**Computed maximum shift of a host atom and defect formation energy for copper vacancies**

This table brings together 17 copper vacancies and their maximum shift of a host atom and defect formation energy. The numbers come from PET-MAD-S 1.6 calculations run in UPET.

```
crystal     crystal structure                                                                  defect  max. shift of a host atom (Å)  defect formation energy (eV)
CuS                  P6_3/mmc                              Cu vacancy (4-fold site), cell of 35 atoms                            0.1                         1.009
Cu3Se2                P-42_1m                              Cu vacancy (7-fold site), cell of 29 atoms                            0.1                         0.562
NaCu2             cubic Laves                                            Cu vacancy, cell of 47 atoms                            0.1                         0.893
AlCuAg                   P3m1                                            Cu vacancy, cell of 26 atoms                            0.1                         0.730
Al2Cu            antifluorite                                            Cu vacancy, cell of 23 atoms                            0.0                         1.314
ScCu2IN2                P-6m2                                            Cu vacancy, cell of 23 atoms                            0.2                         0.947
ZrCu5                   F-43m                             Cu vacancy (16-fold site), cell of 23 atoms                            0.0                         1.613
Cu3P                    P-3c1                              Cu vacancy (next to 3 P), cell of 23 atoms                            0.1                        −0.005
AlGaCu2Se4                I-4                              Cu vacancy (site 1 of 2), cell of 39 atoms                            0.1                         0.120
Be4CdCu                 F-43m                                            Cu vacancy, cell of 23 atoms                            0.1                         1.024
Al4NiCu3                 Pmmm                              Cu vacancy (8-fold site), cell of 31 atoms                            0.1                         0.121
Al4CuRu                P4/mmm  Cu vacancy, +0.75% biaxial strain in the (001) plane, cell of 23 atoms                            0.1                         1.102
LuCu5                   F-43m                              Cu vacancy (6-fold site), cell of 23 atoms                            0.1                         1.095
Al6Cu5Ir                 Pmmm                             Cu vacancy (next to 8 Al), cell of 23 atoms                            0.1                         0.034
NbCu2             cubic Laves                                            Cu vacancy, cell of 23 atoms                            0.1                         2.151
CdCuAsBr                    –                                     Cu vacancy, sheet, cell of 35 atoms                            0.5                         0.857
Al6Cu2Ru                P-3m1                                            Cu vacancy, cell of 35 atoms                            0.6                         1.262
```

The defect formation energy ranges from −0.005 eV for the Cu vacancy in Cu3P up to 2.151 eV for the Cu vacancy in NbCu2. The maximum shift of a host atom does not follow the defect formation energy in any obvious way across this set of crystals.

These are neutral defects. The energies listed are for atoms exchanged with the pure elements.